**Crystals that contain strontium: density of states near the Fermi level and volume per atom**

Listed are 12 crystals that contain strontium together with their density of states near the Fermi level and volume per atom. The numbers come from calculations with PBEsol, run in SIESTA. The mean atomic mass column is derived from the formula and is not a computed property.

| crystal | structure | DOS within 0.2 eV of the Fermi level (states/eV per atom) | mean atomic mass (u) | volume per atom (Å³) |
|---|---|---|---|---|
| SrTl | CsCl type | 0.6 | 146.00 | 33.1 |
| Sr2LaTaAs4 | C2/m | 0.2 | 99.35 | 25.6 |
| SrFePb2S6 | I-42m | 0.7 | 75.02 | 25.9 |
| BaSrPCl | P4/mmm | 0.1 | 72.84 | 30.4 |
| SrTaO3 | cubic perovskite | 0.2 | 63.31 | 13.0 |
| SrZnSi | P6_3/mmc | 0.2 | 60.36 | 23.0 |
| BaSrCuO3 | Imm2 | 0.1 | 56.08 | 15.6 |
| SrMg | CsCl type | 0.8 | 55.96 | 35.2 |
| SrMoO3 | cubic perovskite | 0.3 | 46.31 | 12.4 |
| SrGeO3 | cubic perovskite | 0.1 | 41.65 | 11.3 |
| Sr2TiMoO6 | I4/m | 0.3 | 41.51 | 12.1 |
| Sr2VGaO6 | P4/mmm | 0.1 | 39.19 | 11.5 |

- The volume per atom mostly follows the mean atomic mass. Crystals whose mean atomic mass is higher generally show a larger volume per atom.
- Compare Sr2LaTaAs4 with SrMg. The mean atomic mass is 99.35 u for Sr2LaTaAs4 and 55.96 u for SrMg, so Sr2LaTaAs4 has the higher mean atomic mass. Even so, its volume per atom is smaller: 25.6 Å³ against 35.2 Å³.
- BaSrCuO3 and SrMg have nearly the same mean atomic mass (56.08 u and 55.96 u), but their volumes per atom differ clearly: 15.6 Å³ against 35.2 Å³.
- The 6 crystals that contain oxygen have a mean volume per atom of 12.7 Å³. The others average 28.9 Å³.
- At 35.2 Å³, SrMg tops the table in volume per atom, while SrGeO3 sits at the bottom with 11.3 Å³.